Volume per atom and formation energy of crystals that contain calcium

This memo reports volume per atom and formation energy for 10 crystals that contain calcium. All values come from PBEsol calculations in SIESTA 5.4.2.

| crystal | volume per atom (Å³) | formation energy (eV/atom) |
|---|---|---|
| Ca3SnSe4 (Pm-3m) | 25.88 | -1.7445 |
| CaRh2Si2 (I4/mmm) | 16.43 | -1.0221 |
| CaSn2PbO6 (P4/mmm) | 13.57 | -1.7420 |
| BaCaMg4As4 (P2/m) | 25.09 | -0.9770 |
| Ca2HgH6 (I4/mmm) | 10.92 | -0.3823 |
| Ba3CaP2O (P4/mmm) | 32.53 | -1.3499 |
| Ca3CdI2N2 (Cmm2) | 27.72 | -1.0359 |
| CaMgMn2Bi4 (Pmm2) | 25.09 | -0.0617 |
| Ca3Hf3Cd2C2 (P-4m2) | 20.58 | -0.1120 |
| Ba2CaHf3O9 (Amm2) | 14.07 | -3.6198 |

In this set the volume per atom does not follow the formation energy in any clear way.